## Mean nearest-neighbour distance, effective hole mass and band gap of crystals of three elements

The following table brings together 8 crystals of three elements, with mean nearest-neighbour distance, effective hole mass and band gap for each, as calculated with RPBE in the program VASP 6.6.1.

| crystal | structure | mean nearest-neighbour distance (Å) | hole mass (mₑ) | band gap (eV) |
|---|---|---|---|---|
| Zn2TeSe | P3m1 | 2.5717 | 0.2 | 0.493 |
| KYS2 | R-3m | 2.9161 | 0.6 | 2.533 |
| SrHfO3 | P4/mbm | 2.2160 | 1.3 | 3.728 |
| B2PN | P-4m2 | 1.7510 | 0.3 | 0.523 |
| Al4As3P | Pm | 2.4510 | 0.3 | 1.709 |
| TaNbN2 | Pc | 2.2311 | 0.2 | 0.485 |
| Al2SeS | Pmn2_1 | 2.3715 | 0.8 | 1.708 |
| Ta3NbN4 | C2 | 2.2335 | 0.2 | 0.495 |

The band gap spans a range from 0.485 eV for TaNbN2 up to 3.728 eV for SrHfO3. There is a general trend linking the two properties. Crystals whose effective hole mass is larger mostly have a band gap that is larger too. Not every crystal follows suit. Although Al2SeS exceeds KYS2 in effective hole mass, with 0.8 mₑ against 0.6 mₑ, its band gap of 1.708 eV is smaller than that of KYS2, which is 2.533 eV. The 3 crystals in the table that contain nitrogen have a mean band gap of 0.501 eV, compared with 2.034 eV for the rest.